The table below gives the maximum shift of a host atom and density of states near the Fermi level of 11 point defects in crystals that contain zirconium. I calculated all values with PBE in VASP 6.6.1.

| crystal | crystal structure | defect | max. shift of a host atom (Å) | DOS within 0.4 eV of the Fermi level (states/eV per atom) |
|---|---|---|---|---|
| ZrNb3B8 | P6/mmm | B vacancy (site 1 of 2), cell of 23 atoms | 0.043 | 0.24 |
| ZrMoN2 | P-6 | Zr vacancy (3-fold site), cell of 35 atoms | 0.287 | 0.25 |
| ZrSnSe4 | Imma | Zr-on-Sn antisite, cell of 24 atoms | 0.113 | 0.26 |
| ZrHf3N4 | Cmmm | Hf vacancy (site 1 of 2), cell of 31 atoms | 0.103 | 0.27 |
| Zr2CN | P-3m1 | Zr vacancy (next to 6 C), cell of 35 atoms | 0.130 | 0.30 |
| ZrAl3 | I4/mmm | Zr vacancy, cell of 31 atoms | 0.134 | 0.31 |
| Li2ZrRh4Bi | R-3m | Li-on-Rh antisite (14-fold site), cell of 32 atoms | 0.082 | 0.38 |
| Zr4AlGaC2 | P-6m2 | Al-on-Ga antisite, cell of 32 atoms | 0.087 | 0.39 |
| ZrTiN2 | R-3m | Zr-on-Ti antisite, cell of 28 atoms | 0.053 | 0.40 |
| ZrHfTi2N4 | I-4m2 | N vacancy (next to 2 Hf, 3 Ti and 1 Zr), cell of 31 atoms | 0.086 | 0.43 |
| Zr5Bi3As | P6_3/mcm | Zr vacancy (8-fold site), cell of 35 atoms | 0.133 | 0.60 |

I find no clear connection between the maximum shift of a host atom and the density of states near the Fermi level of these crystals.